**Crystals that contain molybdenum: elastic constant C11 and shear modulus**

For 10 crystals that contain molybdenum, the table gives the elastic constant C11 and shear modulus as calculated with PBEsol in VASP 6.6.1.

```
crystal,structure,C11 (GPa),shear modulus (GPa)
CsMo2BiO8,P-3m1,49.7,10.1
Li2MoO4,spinel,107.2,38.4
TaW2Mo,F-43m,491.1,128.0
TaMo2,I4/mmm,457.0,116.1
SrMoS4,I4_1/a,57.2,10.4
WMoO6,P4/mmm,615.2,124.4
Ta2VMo3,P4/mmm,404.1,76.6
Ti2PtMo,Heusler,377.1,96.3
AlFeMo,I4mm,348.9,114.0
Nb2Mo3,I4/mmm,431.4,96.9
```

With 615.2 GPa, WMoO6 tops the table in elastic constant C11, and CsMo2BiO8 comes last with 49.7 GPa. The data show a broad trend in which the shear modulus is higher where the elastic constant C11 is higher. The tendency does not hold for Ta2VMo3 and AlFeMo. With an elastic constant C11 of 404.1 GPa, Ta2VMo3 exceeds AlFeMo (348.9 GPa) in this respect, but its shear modulus of 76.6 GPa is lower than that of AlFeMo, which is 114.0 GPa.